Calculations with r2SCAN in the unnamed code give the density of states near the Fermi level and maximum atomic spin moment of 10 point defects in crystals that contain cobalt. The table collects the results. The structures used here come from an earlier relaxation with PBEsol.

```
crystal    crystal structure                                                defect  DOS within 0.4 eV of the Fermi level (states/eV per atom)  max. spin moment of an atom (μB)
LaCoSi                P4/nmm                      H interstitial, cell of 25 atoms                                                       0.54                              0.59
Co3W                P6_3/mmc                      B interstitial, cell of 25 atoms                                                       0.64                              0.71
CoIrSiGe                P2_1                          Si vacancy, cell of 31 atoms                                                       0.35                              1.11
Al4CoNi3               Im-3m                          Al vacancy, cell of 31 atoms                                                       0.36                              1.20
CoRu                  P4/mmm                            Cu-doped, cell of 32 atoms                                                       1.18                              1.53
Co3Ir                  P-6m2          Co vacancy (next to 12 Co), cell of 35 atoms                                                       0.87                              2.05
FeCo2NiB2                 Cm                   Co-on-Ni antisite, cell of 36 atoms                                                       0.66                              2.52
MnCoSb6                 C2/m                   Co-on-Mn antisite, cell of 32 atoms                                                       0.27                              2.72
FeCoNi6               P4/mmm  Ni vacancy (next to 4 Co and 8 Ni), cell of 31 atoms                                                       0.84                              3.13
Fe4Co3Rh              P4/mmm                          Rh vacancy, cell of 31 atoms                                                       0.40                              3.15
```

The table gives no sign of a clear link between the density of states near the Fermi level and the maximum atomic spin moment.